## Distance to the site's neighbours, change in volume per atom and density of states near the Fermi level of point defects in crystals that contain nitrogen, calculated values

For 8 point defects in crystals that contain nitrogen, we calculated the distance to the site's neighbours, change in volume per atom and density of states near the Fermi level with PBE, using VASP. The results are given below.

| crystal | crystal structure | defect | mean distance to neighbours (Å) | change in volume (%) | DOS within 0.4 eV of the Fermi level (states/eV per atom) |
|---|---|---|---|---|---|
| Zr2HfN3 | P-3m1 | 25% Na | 2.5829 | 2.21 | 0.3 |
| TiNb2Mo2N5 | P3m1 | 25% V | 2.1234 | −1.41 | 0.3 |
| TiNbCN | R3m | Mo-doped, cell of 28 atoms | 2.1966 | 0.40 | 0.4 |
| Zr2AlN | P6_3/mmc | B-doped, cell of 32 atoms | 2.3195 | 1.41 | 0.4 |
| Zr2HfTiN4 | Pmm2 | 25% Bi | 2.4025 | 5.37 | 0.4 |
| ZrHfTi2N4 | Cmmm | V-doped, cell of 32 atoms | 2.1507 | −1.70 | 0.4 |
| MoN | P6_3mc | C-doped, cell of 32 atoms | 2.1676 | 0.19 | 0.4 |
| ZrMoN2 | P-6m2 | C-doped, cell of 36 atoms | 2.2788 | 0.15 | 0.5 |

Crystals with a larger change in volume per atom tend to have a larger distance to the site's neighbours as well. Compared with V-doped ZrHfTi2N4, TiNb2Mo2N5 with 25% V has a larger change in volume per atom (−1.41 % against −1.70 %) but a smaller distance to the site's neighbours (2.1234 Å against 2.1507 Å), contrary to the trend.